**Calculated shear modulus, volume per atom and transverse speed of sound of crystals that contain barium**

All values in the table were calculated with LDA in GPAW 26.7.0 and give the shear modulus, volume per atom and transverse speed of sound of 11 crystals that contain barium.

| crystal | structure | shear modulus (GPa) | volume per atom (Å³) | transverse speed of sound (km/s) |
|---|---|---|---|---|
| BaNaAs | P-6m2 | 14.12 | 29.096 | 1.8 |
| BaW2PbO8 | I-4 | 25.33 | 14.909 | 1.8 |
| Ba2PI | R-3m | 16.93 | 37.686 | 1.9 |
| BaMg2Bi2 | P-3m1 | 24.14 | 32.306 | 2.0 |
| BaCaPt3O8 | R3m | 38.57 | 13.734 | 2.2 |
| BaAgAs | P-6m2 | 33.06 | 26.110 | 2.2 |
| BaMg2Sb2 | P-3m1 | 27.56 | 30.558 | 2.4 |
| BaSrLi2P2 | Imm2 | 35.76 | 22.599 | 3.1 |
| Ba2TaAsO6 | Fm-3m | 82.37 | 13.738 | 3.3 |
| BaGeO3 | cubic perovskite | 130.96 | 11.715 | 4.2 |
| BaTiO3 | cubic perovskite | 125.02 | 12.290 | 4.5 |

Crystals with a larger volume per atom tend to have a lower shear modulus. One exception is BaMg2Bi2, whose volume per atom (32.306 Å³) is larger than that of BaNaAs (29.096 Å³) while its shear modulus (24.14 GPa) is higher than that of BaNaAs (14.12 GPa). Ba2PI has the largest volume per atom in the table (37.686 Å³), and BaGeO3 has the smallest volume per atom (11.715 Å³). The 5 crystals that contain oxygen have a mean volume per atom of 13.277 Å³, the others one of 29.726 Å³. LDA tends to give slightly smaller volumes than measured, and correspondingly slightly high densities.